Minimum direct gaps of selected crystals that contain nitrogen

For 8 crystals that contain nitrogen, the minimum direct gaps given below were computed with PySCF at the revPBE level. The crystal structures were relaxed beforehand with PBEsol. Unlike the other columns, the mean atomic mass is determined by the formula alone and not by the calculations.

```
crystal          mean atomic mass (u)  minimum direct gap (eV)
AlIn5N6 (P3m1)                     57                     0.17
Sc5AlN6 (P-6m2)                    28                     1.51
Si5PbN8 (F-43m)                    33                     2.64
YAl3N4 (P3m1)                      28                     2.72
Si3N4 (Fd-3m)                      20                     3.44
Si3Ge3N8 (P-6)                     30                     3.48
Si5GeN8 (F-43m)                    23                     3.59
Si3N4 (P6_3/m)                     20                     4.53
```

The data indicate an inverse tendency: where the minimum direct gap is larger, the mean atomic mass is mostly lower. A counterexample is given by Si3Ge3N8 and Sc5AlN6. With a minimum direct gap of 3.48 eV, Si3Ge3N8 exceeds Sc5AlN6 (1.51 eV) in this respect, but its mean atomic mass, 30 u, is higher than the 28 u found for Sc5AlN6. Of all entries, Si3N4 (P6_3/m) shows the largest minimum direct gap, 4.53 eV, whereas the minimum direct gap of AlIn5N6, 0.17 eV, is the smallest. Crystals that contain silicon, 5 in number, show a mean minimum direct gap of 3.54 eV, whereas the others show a mean of 1.47 eV.